Using SIESTA and PBEsol, we obtained the density of states near the Fermi level, volume per atom and density of 15 crystals of space group Pm-3m, listed in the table that follows.

<table>
<tr><th>crystal</th><th>DOS within 0.2 eV of the Fermi level (states/eV per atom)</th><th>volume per atom (Å³)</th><th>density (g/cm³)</th></tr>
<tr><td>Lu3AlC</td><td>0.2</td><td>20.56</td><td>9.107</td></tr>
<tr><td>Cd4TeSe3</td><td>0.3</td><td>23.92</td><td>7.066</td></tr>
<tr><td>Ru3SnC</td><td>0.3</td><td>13.42</td><td>10.735</td></tr>
<tr><td>Ti4CN3</td><td>0.3</td><td>9.50</td><td>5.365</td></tr>
<tr><td>InNi3N</td><td>0.4</td><td>11.26</td><td>8.995</td></tr>
<tr><td>Zr3NbN4</td><td>0.4</td><td>11.54</td><td>7.602</td></tr>
<tr><td>Zr3WN4</td><td>0.5</td><td>11.36</td><td>9.380</td></tr>
<tr><td>La3PbC</td><td>0.5</td><td>28.07</td><td>7.524</td></tr>
<tr><td>HfV3C4</td><td>0.5</td><td>9.78</td><td>8.054</td></tr>
<tr><td>Bi</td><td>0.5</td><td>33.70</td><td>10.296</td></tr>
<tr><td>ScZn3B</td><td>0.6</td><td>14.09</td><td>5.937</td></tr>
<tr><td>NbSe</td><td>0.6</td><td>21.20</td><td>6.730</td></tr>
<tr><td>CdNi3N</td><td>0.7</td><td>11.02</td><td>9.120</td></tr>
<tr><td>La3SnO</td><td>0.9</td><td>25.24</td><td>7.255</td></tr>
<tr><td>Re3SnC</td><td>1.0</td><td>14.10</td><td>16.234</td></tr>
</table>

Bi has the largest volume per atom in the table, at 33.70 Å³, and Ti4CN3 has the smallest volume per atom, at 9.50 Å³. We find no clear relation between the volume per atom and the density of states near the Fermi level in this table. The mean volume per atom is 10.94 Å³ among the 5 entries that contain nitrogen and 20.41 Å³ among those that do not.